Calculations with WC in FLEUR gave the minimum direct gap and effective electron mass listed here for 11 crystals that contain bromine. The geometries used here came from an earlier relaxation with PBEsol.

| crystal | structure | minimum direct gap (eV) | electron mass (mₑ) |
|---|---|---|---|
| TlBr | CsCl type | 1.57 | 0.174 |
| CsBr | CsCl type | 4.45 | 0.295 |
| NaBr | rock salt | 4.08 | 0.310 |
| KBr | CsCl type | 4.27 | 0.322 |
| CsKIBr | P4mm | 4.06 | 0.365 |
| LiBr | wurtzite | 4.84 | 0.395 |
| K4BrCl3 | R-3m | 4.62 | 0.421 |
| Ca2AsBr | R-3m | 1.49 | 0.430 |
| Ca2PBr | R-3m | 1.71 | 0.447 |
| SrBrF | P4/nmm | 5.04 | 0.505 |
| YTlBr4 | Cmmm | 2.77 | 0.849 |

The values showed no evident connection between effective electron mass and minimum direct gap. For effective electron mass, the extremes were YTlBr4 at 0.849 mₑ and TlBr at 0.174 mₑ.